Worked example: volume per atom, effective electron mass and band gap of crystals of space group Fm-3m

Using VASP 6.6.1 at the r2SCAN level, we computed the volume per atom, effective electron mass and band gap of 11 crystals of space group Fm-3m. The table collects these results. The mean atomic mass is included for comparison. It is taken from the formula and does not depend on the calculations.

```
crystal	mean atomic mass (u)	volume per atom (Å³)	electron mass (mₑ)	band gap (eV)
TiGe2SnO6	40.8	12.211	0.307	2.186
Ca2ZrHfO6	44.6	13.701	0.525	4.060
Ba2ZrHfO6	64.0	14.658	0.507	3.912
LaTaPb2O6	83.0	16.010	0.306	2.068
Cs2GeF6	50.3	19.964	0.619	7.269
Tl2AgBiCl6	93.8	30.290	0.388	2.075
K2AgBiCl6	60.8	30.590	0.383	2.129
Rb2AgBiCl6	70.0	30.893	0.383	2.144
Cs2AgBiCl6	79.5	31.542	0.383	2.176
K3InCl6	44.5	31.813	0.523	4.396
K2LiSbI6	96.8	41.834	0.370	1.966
```

In most cases, the crystal with the larger effective electron mass also has the larger band gap. A counterexample is found in Tl2AgBiCl6 and TiGe2SnO6: 0.388 mₑ against 0.307 mₑ in effective electron mass, so Tl2AgBiCl6 has the larger effective electron mass, but 2.075 eV against 2.186 eV in band gap, so its band gap is smaller. The effective electron mass ranges from 0.306 mₑ for LaTaPb2O6 to 0.619 mₑ for Cs2GeF6.